# Worked example on crystals of two elements: band gaps

The values in the table were not taken from experiment but calculated with LDA (VWN) in FLEUR: they gave the band gaps of 12 crystals of two elements. We took the crystal structures as previously relaxed with r2SCAN+D3(BJ). Only the mean atomic mass was independent of the calculations, being fixed by the formula of each crystal.

```
crystal            mean atomic mass (u)  band gap (eV)
Ca2N (R-3m)                        31.4            0.0
TiTe2 (CdI2 type)                 101.0            0.0
In2Te3 (R-3m)                     122.5            0.0
ZrSe2 (CdI2 type)                  83.1            0.2
HfS2 (Pa-3)                        80.9            0.3
ZnSe (P6_222)                      72.2            0.5
TeBr2 (rutile)                     95.8            0.6
NiO2 (CdI2 type)                   30.2            0.7
MoS2 (P6_3/mmc)                    53.4            0.8
SnBr4 (P-43m)                      87.7            1.7
SiH (P-3m1)                        14.5            1.9
ZnI2 (P4_2/nmc)                   106.4            2.1
```

The 3 crystals that contain tellurium had a mean band gap of 0.2 eV, against 0.9 eV for the rest. Knowing the mean atomic mass of a crystal in this set did not tell us much about its band gap.